The values in this table are calculated density of states near the Fermi level and work function for 8 films that contain rhodium, obtained with PBEsol as implemented in CP2K 2026.2. The crystal structures were relaxed beforehand with r2SCAN.

| crystal | crystal structure | film | DOS within 0.2 eV of the Fermi level (states/eV per atom) | work function (eV) |
|---|---|---|---|---|
| Zr2Rh(101) | I4/mcm | 8.4 Å | 1.264 | 3.85 |
| LaRhGe3(100) | I4mm | 6.6 Å | 0.375 | 3.97 |
| RhPb(10-10) | P6/mmm | 8.2 Å | 0.848 | 4.08 |
| NbRh(101) | P4/mmm | 9.1 Å | 0.978 | 4.70 |
| HfRh3(111) | Cu3Au type | 11.2 Å | 1.049 | 4.74 |
| Al2NiRh(110) | P4/mmm | 6.2 Å | 0.482 | 4.93 |
| Al3NiPtRh(110) | P4mm | 4.1 Å | 0.664 | 5.14 |
| Pt5Rh(110) | P4/mmm | 5.8 Å | 1.858 | 5.76 |

The largest work function in the table belongs to Pt5Rh(110), at 5.76 eV, and the smallest to Zr2Rh(101), at 3.85 eV. Within this table, the work function does not follow the density of states near the Fermi level in any clear way.